**Comparison of point defects in crystals that contain lead by outward shift of the neighbours and defect formation energy**

For 10 point defects in crystals that contain lead, the outward shift of the neighbours and defect formation energy given below were calculated with PET-MAD-S 1.6 in UPET.

```
crystal      crystal structure                                                                  defect  mean outward shift of neighbours (Å)  defect formation energy (eV)
CdPb2SeS2                 P3m1              Se-on-S antisite (next to 3 Cd and 3 Pb), cell of 24 atoms                                   0.0                           0.1
Si3Pb2C5                    C2                               C vacancy (site 2 of 3), cell of 29 atoms                                   0.2                           0.2
Si4PbC5                    R3m                              Si vacancy (site 2 of 4), cell of 29 atoms                                  −0.8                           0.6
PbGeO3        cubic perovskite                                     Ge-on-Pb antisite, cell of 40 atoms                                   0.0                           1.0
Sn2Pb3SeS4                  Cm                              Pb vacancy (site 3 of 3), cell of 29 atoms                                   0.2                           1.2
SnPb               zinc blende                                            Sn vacancy, cell of 31 atoms                                  −0.6                           1.2
YAuPb             half-Heusler                                            Au vacancy, cell of 23 atoms                                  −0.1                           1.2
SiGe2Pb                   P3m1                    Pb vacancy (next to 3 Ge and 1 Si), cell of 31 atoms                                  −0.6                           1.5
CdPbTeSe                   R3m  Pb vacancy, −0.5% biaxial strain in the (0001) plane, cell of 27 atoms                                   0.1                           1.6
MgSn2Pb2Se5               Imm2                       Se-on-Pb antisite (site 2 of 2), cell of 30 atoms                                   0.1                           2.1
```

Among these crystals, the defect formation energy is highest for the Se-on-Pb antisite in MgSn2Pb2Se5 (2.1 eV) and lowest for the Se-on-S antisite in CdPb2SeS2 (0.1 eV). Knowing the outward shift of the neighbours of a crystal in this set says little about its defect formation energy. Energies are for neutral defects, with the pure elements as the source and sink of exchanged atoms.